For 10 crystals that contain niobium we compute the bulk modulus, transverse speed of sound, volume per atom and minimum optical phonon frequency with SevenNet-0+D3(BJ), using SevenNet, and collect the results in the table below.

| crystal | structure | bulk modulus (GPa) | transverse speed of sound (km/s) | volume per atom (Å³) | min. optical phonon at Γ (cm⁻¹) |
|---|---|---|---|---|---|
| YNbSi2O8 | I-4 | 186 | 4.031 | 10.09 | 153 |
| Ba2NbAlO6 | Fm-3m | 157 | 3.705 | 12.91 | 127 |
| TaNbAl2O8 | Cm | 182 | 3.688 | 11.97 | 96 |
| TaNbN2 | Imm2 | 340 | 3.665 | 10.80 | 137 |
| MgNb2O6 | P2_12_12 | 138 | 3.264 | 11.55 | 50 |
| TaNbGa2O8 | P2 | 190 | 3.257 | 10.80 | 116 |
| MgNb2O6 | P2/c | 91 | 3.095 | 11.71 | 61 |
| TaNbP2 | Imm2 | 213 | 2.976 | 15.57 | 119 |
| NbAlPb2O6 | Pmm2 | 136 | 2.838 | 12.56 | 38 |
| Lu4NbGaO10 | Cc | 89 | 2.289 | 14.08 | 48 |

YNbSi2O8 shows the highest minimum optical phonon frequency in the table (153 cm⁻¹), while NbAlPb2O6 shows the lowest (38 cm⁻¹). The bulk modulus and the minimum optical phonon frequency largely move together: where the bulk modulus is higher, the minimum optical phonon frequency is usually higher too. Compare TaNbGa2O8 with Ba2NbAlO6. The bulk modulus of TaNbGa2O8 is higher (190 GPa against 157 GPa), while its minimum optical phonon frequency is lower (116 cm⁻¹ against 127 cm⁻¹). A comparison of TaNbP2 with YNbSi2O8 gives one more exception. The bulk modulus is higher for TaNbP2 (213 GPa) than for YNbSi2O8 (186 GPa), but the minimum optical phonon frequency is lower for TaNbP2 (119 cm⁻¹) than for YNbSi2O8 (153 cm⁻¹). The mean minimum optical phonon frequency is 117 cm⁻¹ among the 4 crystals that contain tantalum and 80 cm⁻¹ among the others.